# Net spin moment per atom, density of states near the Fermi level and formation energy for a set of crystals of three elements

Given below are net spin moment per atom, density of states near the Fermi level and formation energy of 14 crystals of three elements, as calculated with PBEsol using GPAW. No calculation was needed for the mean atomic mass, which follows directly from the formula.

```json
[
  {"crystal": "CoNi2Pd", "structure": "I-4m2", "net moment per atom (μB)": 0.85, "DOS within 0.2 eV of the Fermi level (states/eV per atom)": 1.23, "mean atomic mass (u)": 70.7, "formation energy (eV/atom)": 0.046},
  {"crystal": "ZrMnGa2", "structure": "Cmmm", "net moment per atom (μB)": 0.61, "DOS within 0.2 eV of the Fermi level (states/eV per atom)": 0.60, "mean atomic mass (u)": 71.4, "formation energy (eV/atom)": -0.320},
  {"crystal": "Co3NiSn2", "structure": "Amm2", "net moment per atom (μB)": 0.42, "DOS within 0.2 eV of the Fermi level (states/eV per atom)": 1.20, "mean atomic mass (u)": 78.8, "formation energy (eV/atom)": 0.049},
  {"crystal": "TiCo4W", "structure": "F-43m", "net moment per atom (μB)": 0.23, "DOS within 0.2 eV of the Fermi level (states/eV per atom)": 1.56, "mean atomic mass (u)": 77.9, "formation energy (eV/atom)": -0.151},
  {"crystal": "Al2CoNi", "structure": "P2/m", "net moment per atom (μB)": 0.16, "DOS within 0.2 eV of the Fermi level (states/eV per atom)": 0.72, "mean atomic mass (u)": 42.9, "formation energy (eV/atom)": -0.319},
  {"crystal": "AlCoAg", "structure": "P3m1", "net moment per atom (μB)": 0.33, "DOS within 0.2 eV of the Fermi level (states/eV per atom)": 0.77, "mean atomic mass (u)": 64.6, "formation energy (eV/atom)": 0.059},
  {"crystal": "Mn3Zn4Cu", "structure": "Cmmm", "net moment per atom (μB)": 1.03, "DOS within 0.2 eV of the Fermi level (states/eV per atom)": 0.66, "mean atomic mass (u)": 61.2, "formation energy (eV/atom)": 0.067},
  {"crystal": "MnWSn", "structure": "P6_3/mmc", "net moment per atom (μB)": 0.70, "DOS within 0.2 eV of the Fermi level (states/eV per atom)": 0.81, "mean atomic mass (u)": 119.2, "formation energy (eV/atom)": 0.688},
  {"crystal": "Mn3SnC", "structure": "Pm-3m", "net moment per atom (μB)": 0.60, "DOS within 0.2 eV of the Fermi level (states/eV per atom)": 0.74, "mean atomic mass (u)": 59.1, "formation energy (eV/atom)": -0.082},
  {"crystal": "Co2Cu3Ag", "structure": "Pm", "net moment per atom (μB)": 0.51, "DOS within 0.2 eV of the Fermi level (states/eV per atom)": 0.81, "mean atomic mass (u)": 69.4, "formation energy (eV/atom)": 0.207},
  {"crystal": "FeNiB2", "structure": "Amm2", "net moment per atom (μB)": 0.23, "DOS within 0.2 eV of the Fermi level (states/eV per atom)": 0.45, "mean atomic mass (u)": 34.0, "formation energy (eV/atom)": -0.382},
  {"crystal": "Mn3In2Co3", "structure": "P-4m2", "net moment per atom (μB)": 1.72, "DOS within 0.2 eV of the Fermi level (states/eV per atom)": 0.75, "mean atomic mass (u)": 71.4, "formation energy (eV/atom)": 0.203},
  {"crystal": "ZrFeH2", "structure": "Cmmm", "net moment per atom (μB)": 0.10, "DOS within 0.2 eV of the Fermi level (states/eV per atom)": 0.62, "mean atomic mass (u)": 37.3, "formation energy (eV/atom)": -0.334},
  {"crystal": "FeCoPt", "structure": "C2/m", "net moment per atom (μB)": 1.58, "DOS within 0.2 eV of the Fermi level (states/eV per atom)": 0.94, "mean atomic mass (u)": 103.3, "formation energy (eV/atom)": -0.036}
]
```

TiCo4W has the highest density of states near the Fermi level in the table, at 1.56 states/eV per atom. FeNiB2 has the lowest, at 0.45 states/eV per atom. Where the mean atomic mass is higher, the density of states near the Fermi level is usually higher as well. The trend is not followed by ZrMnGa2 and Mn3SnC. The mean atomic mass of ZrMnGa2 is higher (71.4 u, against 59.1 u for Mn3SnC), while the density of states near the Fermi level of ZrMnGa2, at 0.60 states/eV per atom, is lower than the 0.74 states/eV per atom of Mn3SnC. Another exception is given by MnWSn and CoNi2Pd. The mean atomic mass of MnWSn is higher, at 119.2 u against 70.7 u, but its density of states near the Fermi level of 0.81 states/eV per atom is lower than that of CoNi2Pd, which is 1.23 states/eV per atom.